**Comparison of mean nearest-neighbour distance and ionisation energy across films that contain indium**

Each row gives the calculated mean nearest-neighbour distance and ionisation energy for one of 8 films that contain indium. The calculations used PBE, run in CP2K.

<table>
<tr><th>crystal</th><th>crystal structure</th><th>film</th><th>mean nearest-neighbour distance (Å)</th><th>ionisation energy (eV)</th></tr>
<tr><td>In3Sb2As(010)</td><td>Imm2</td><td>20.3 Å</td><td>2.7543</td><td>4.5</td></tr>
<tr><td>In2O3(0001)</td><td>R-3c</td><td>7.3 Å</td><td>2.1014</td><td>6.7</td></tr>
<tr><td>YScInN3(110)</td><td>I4mm</td><td>9.5 Å</td><td>2.2572</td><td>3.7</td></tr>
<tr><td>InSb(110)</td><td>zinc blende</td><td>7.0 Å</td><td>2.8799</td><td>4.6</td></tr>
<tr><td>In3SbAsP(010)</td><td>Imm2</td><td>6.6 Å</td><td>2.6757</td><td>4.6</td></tr>
<tr><td>In2AsP(110)</td><td>–</td><td>8 Å, As at the surface</td><td>2.5657</td><td>4.8</td></tr>
<tr><td>InN(10-10)</td><td>wurtzite</td><td>6.1 Å</td><td>2.1040</td><td>5.3</td></tr>
<tr><td>AlIn2Cu3O6(100)</td><td>–</td><td>14 Å, O at the surface</td><td>1.8990</td><td>5.9</td></tr>
</table>

The ionisation energy ranges from 3.7 eV for YScInN3(110) to 6.7 eV for In2O3(0001). The mean nearest-neighbour distance and the ionisation energy broadly move in opposite directions across the table. InSb(110) and YScInN3(110) depart from this. InSb(110) has the larger mean nearest-neighbour distance (2.8799 Å against 2.2572 Å), yet its ionisation energy is higher (4.6 eV against 3.7 eV).